## Calculated change in volume per atom and distance to the site's neighbours of point defects in crystals that contain nitrogen

This data set lists the change in volume per atom and distance to the site's neighbours of 18 point defects in crystals that contain nitrogen, all calculated with PBEsol in the unnamed code.

| crystal | crystal structure | defect | change in volume (%) | mean distance to neighbours (Å) |
|---|---|---|---|---|
| AlGa2In3N6 | P3m1 | Sn-doped, cell of 36 atoms | 1.83 | 2.1039 |
| Si2N2O | Cmc2_1 | Mn-doped, cell of 40 atoms | 0.80 | 1.8164 |
| Sc3InN | Pm-3m | Zn-doped, cell of 35 atoms | −0.64 | 3.0830 |
| TaMoN2 | P-6 | V-doped, cell of 36 atoms | −0.81 | 2.0894 |
| Al2GaB2N5 | R3m | Ge-doped, cell of 40 atoms | −0.09 | 1.8439 |
| BaN2 | C2/c | C-doped, cell of 24 atoms | 1.50 | 1.2014 |
| Hf8CN4 | R-3m | O-doped, cell of 26 atoms | −0.10 | 2.2603 |
| ZrHfN2 | P4/mmm | 12.5% Pb, +1% biaxial strain in the (001) plane | 1.11 | 2.3909 |
| AgCSN | C2/c | Bi-doped, cell of 32 atoms | 3.71 | 2.2296 |
| ZnGeN2 | Pna2_1 | Si-doped, cell of 32 atoms | 4.46 | 2.2560 |
| InN | zinc blende | 3.7% Zr | 0.23 | 2.0794 |
| Al6C3N2 | R-3m | Zn-doped, cell of 44 atoms | 0.52 | 2.0847 |
| TiNbCN | R3m | 7.69% Cl | 2.06 | 2.4510 |
| ZrHfTi4N6 | C2/m | 8.33% C | 0.62 | 2.1728 |
| Ta4N5 | I4/m | S-doped, cell of 36 atoms | 2.12 | 2.4282 |
| Si3N4 | P31c | Sn-doped, cell of 28 atoms | 4.20 | 1.9807 |
| AlGaIn2N4 | Cm | 16.7% Si | −0.46 | 1.7914 |
| MgSiN2 | Pna2_1 | 12.5% Sb | 3.47 | 2.3990 |

The distance to the site's neighbours ranges from 1.2014 Å for C-doped BaN2 up to 3.0830 Å for Zn-doped Sc3InN. In this table, the distance to the site's neighbours and the change in volume per atom show no clear relation to each other. A close match in distance to the site's neighbours does not imply a close match in change in volume per atom, as the comparison of O-doped Hf8CN4 and Bi-doped AgCSN shows: their distances to the site's neighbours are 2.2603 Å and 2.2296 Å, their changes in volume per atom −0.10 % and 3.71 %.